### Table of mean nearest-neighbour distance and band gap for crystals of space group P1

For 12 crystals of space group P1, the mean nearest-neighbour distance and band gap were calculated with rVV10 in the unnamed code and collected in the table below.

```
crystal       mean nearest-neighbour distance (Å)  band gap (eV)
Ge4Sn4Te9S3                                 2.576            0.3
Zn5HgS6                                     2.378            0.9
Ti3Te4S2                                    2.599            0.0
H15C7N2ClO4                                 1.164            4.4
PTeS2                                       2.242            0.8
H17C20N2ClO4                                1.172            3.1
ZrSeS                                       2.630            0.5
Ge2SnPbF8                                   2.053            3.7
TaMo4Se10                                   2.572            0.0
Al3InSe4                                    2.497            1.3
Zn2HgS3                                     2.369            0.7
SnTeSe                                      2.899            0.0
```

The mean nearest-neighbour distance was largest for SnTeSe and smallest for H15C7N2ClO4, with values of 2.899 Å and 1.164 Å. Where the mean nearest-neighbour distance was larger, the band gap was mostly smaller.

ZrSeS and TaMo4Se10 did not fit this. The mean nearest-neighbour distance of ZrSeS was larger (2.630 Å against 2.572 Å), but its band gap, 0.5 eV, was larger than the 0.0 eV of TaMo4Se10. Likewise, Al3InSe4 had a larger mean nearest-neighbour distance than PTeS2, 2.497 Å compared with 2.242 Å. Its band gap, at 1.3 eV, was nevertheless larger than the 0.8 eV recorded for PTeS2.